Young's modulus, longitudinal speed of sound, lattice parameter a and Debye temperature, computed for crystals of space group P-43m that contain arsenic

The table below lists Young's modulus, longitudinal speed of sound, lattice parameter a and Debye temperature for 9 crystals of space group P-43m that contain arsenic, all calculated with GFN1-xTB in tblite.

```
crystal   Young's modulus (GPa)  longitudinal speed of sound (km/s)  a (Å)  elastic Debye temperature (K)
In4AsN3                    43.9                                3.84  5.377                            200
Ga3BAs4                    83.2                                4.67  5.518                            301
GaAl3As4                   74.0                                4.93  5.623                            307
Al4As3P                    79.5                                5.58  5.565                            353
Al4AsP3                    91.6                                6.63  5.555                            437
B4As3P                    305.1                                8.25  4.679                            725
B4As3N                    351.4                                8.57  4.483                            783
B4AsP3                    311.7                                9.70  4.611                            867
B4AsN3                    517.0                               11.51  3.956                           1180
```

The lattice parameter a ranges from 3.956 Å for B4AsN3 to 5.623 Å for GaAl3As4. A higher Young's modulus goes, on the whole, with a smaller lattice parameter a. Compared with In4AsN3, Al4As3P has a higher Young's modulus, 79.5 GPa against 43.9 GPa. Even so, its lattice parameter a of 5.565 Å is larger than that of In4AsN3, 5.377 Å. The 5 crystals that contain boron have a mean lattice parameter a of 4.649 Å. The others average 5.530 Å.